## Crystals that contain cadmium compared by densities of states near the Fermi level

The table below lists the densities of states near the Fermi level of 7 crystals that contain cadmium, as calculated with optB86b-vdW in VASP 6.6.1. Prior to these calculations, all structures were relaxed with PBEsol. Of the quantities listed, only the mean atomic mass is independent of the calculations, since it is fixed by the formula.

```
crystal  structure  mean atomic mass (u)  DOS within 0.2 eV of the Fermi level (states/eV per atom)
TiCdNi       P-62m                    73                                                      1.063
Al3Cd5        Amm2                    80                                                      0.367
Cd2TeSe       R-3m                   108                                                      0.315
CdAg3         Pnnm                   109                                                      0.270
CdTe     rock salt                   120                                                      0.432
CdSnTe2       R-3m                   122                                                      0.273
CdPbTe2       R-3m                   144                                                      0.122
```

The table shows a broad inverse tendency: where the density of states near the Fermi level is higher, the mean atomic mass is usually lower. One departure concerns CdTe and Cd2TeSe. With a density of states near the Fermi level of 0.432 states/eV per atom, CdTe exceeds Cd2TeSe (0.315 states/eV per atom), while its mean atomic mass, at 120 u, is higher than that of Cd2TeSe, at 108 u.